# The maximum gap near the Fermi level and maximum atomic spin moment of point defects in crystals that contain zirconium

Below, 6 point defects in crystals that contain zirconium are compared by their maximum gap near the Fermi level and maximum atomic spin moment, each calculated with PBE0@PBE as implemented in GPAW 26.7.0. We used crystal structures relaxed earlier with PBEsol.

```
crystal    crystal structure                                      defect  max. gap near the Fermi level (eV)  max. spin moment of an atom (μB)
Zr3Si3N8                  R3  N vacancy (next to 1 Si), cell of 27 atoms                                 1.8                              0.20
ZrHf3O8                 Amm2                   N-doped, cell of 24 atoms                                 3.4                              0.22
Zr2HfSiO8                I-4  Zr vacancy (4-fold site), cell of 23 atoms                                 4.0                              0.40
ZrHfO4                 P-4m2                Zr vacancy, cell of 23 atoms                                 3.2                              0.41
Zr3HfO8                 Amm2  Zr vacancy (site 2 of 2), cell of 23 atoms                                 3.3                              0.42
ZrO2                    Pnma                Zr vacancy, cell of 23 atoms                                 3.1                              0.51
```

We find no consistent pattern linking the maximum gap near the Fermi level to the maximum atomic spin moment in this table. At one end of the range sits the Zr vacancy in Zr2HfSiO8, with a maximum gap near the Fermi level of 4.0 eV. At the other end is the N vacancy in Zr3Si3N8, with 1.8 eV.